Crystals of space group R-3m and their Young's modulus, minimum optical phonon frequency, density and transverse speed of sound

This table gives Young's modulus, minimum optical phonon frequency, density and transverse speed of sound for 9 crystals of space group R-3m. The values are not measured. They were calculated with PET-OMat-S, using UPET 0.3.1.

| crystal | Young's modulus (GPa) | min. optical phonon at Γ (cm⁻¹) | density (g/cm³) | transverse speed of sound (km/s) |
|---|---|---|---|---|
| CaAs2C | 13.33 | 85 | 2.71 | 1.318 |
| BeSnSe2 | 40.25 | −123 | 5.72 | 1.590 |
| CuAg2O2 | 61.95 | 50 | 8.29 | 1.625 |
| Y2BiSb | 72.38 | 96 | 6.85 | 2.039 |
| BaHfAs2 | 94.37 | 77 | 7.17 | 2.288 |
| AlCoNi2 | 193.35 | 104 | 7.28 | 3.185 |
| MnFe3 | 212.21 | 153 | 8.26 | 3.154 |
| Hf5SiN8 | 233.88 | −53 | 9.78 | 3.018 |
| Ta3W2C5 | 425.08 | 51 | 14.74 | 3.348 |

Of all crystals in the table, Ta3W2C5 has the highest Young's modulus and CaAs2C the lowest. The table shows a tendency for the Young's modulus to increase with the transverse speed of sound. Some crystals do not fit this tendency. The tendency does not hold for AlCoNi2 and Hf5SiN8. For AlCoNi2, the transverse speed of sound is 3.185 km/s and the Young's modulus is 193.35 GPa. For Hf5SiN8, they are 3.018 km/s and 233.88 GPa. So AlCoNi2 has the higher transverse speed of sound but the lower Young's modulus. A reminder on reading the phonon table: negative entries are not real negative frequencies but imaginary ones. Where they appear, the structure is not stable in this form.